Table of transverse speed of sound and elastic constant C44 for crystals that contain nitrogen

This table holds calculated transverse speed of sound and elastic constant C44 for 11 crystals that contain nitrogen. The method is SevenNet-0+D3(BJ), and the program is SevenNet.

| crystal | transverse speed of sound (km/s) | C44 (GPa) |
|---|---|---|
| YSc3Al4In4N12 (P3m1) | 3.60 | 86 |
| Hf5SiN8 (F-43m) | 3.05 | 86 |
| Zr2N2O (I4/mmm) | 2.42 | 10 |
| GaAlN2 (P3m1) | 4.60 | 92 |
| Sc4AlN5 (R-3m) | 5.18 | 122 |
| ScAl6InN8 (R-3m) | 5.27 | 141 |
| ScGa6InN8 (R-3m) | 3.46 | 86 |
| Y2ScInN4 (R3m) | 3.58 | 77 |
| GaInN2 (P3m1) | 3.11 | 55 |
| Ti5SiN8 (F-43m) | 4.49 | 100 |
| HfSi5N8 (F-43m) | 4.34 | 144 |

- Crystals with a higher elastic constant C44 mostly have a higher transverse speed of sound too.
- Y2ScInN4 and Hf5SiN8 are one counterexample. The elastic constant C44 of Hf5SiN8 (86 GPa) is higher than that of Y2ScInN4 (77 GPa), but the transverse speed of sound of Hf5SiN8 (3.05 km/s) is lower than that of Y2ScInN4 (3.58 km/s).
- The elastic constant C44 ranges from 10 GPa for Zr2N2O up to 144 GPa for HfSi5N8.